### Shear modulus and density for a set of crystals that contain gold

Below are the shear modulus and density of 13 crystals that contain gold. All values come from calculations with PET-OMat-S in UPET.

```
crystal      structure  shear modulus (GPa)  density (g/cm³)
Al4AgAu2Pt        P2_1                   35              9.7
Cu5AuSn6          C2/m                   28              8.4
Au4Pd             C2/m                   20             17.1
Mn2NiAuPb2         R3m                   19             10.5
Mg6AuPd         P4/mmm                   19              4.9
CdNi2Au2Ge       P-6m2                   18             12.4
MnInNiAu         P-43m                   18             10.9
Au7W             Fm-3m                   17             18.3
CuAuSnBi          P3m1                   15             10.7
NiAu7            Fm-3m                   15             17.5
Cu2AuAsSeS3         Cm                   15              5.7
Na4Au3PdPb4       C222                   12              9.0
Ag2AuSb           P3m1                    6             10.9
```

Sorting the crystals by density leaves the shear modulus without any clear order, so the two appear unrelated in this set.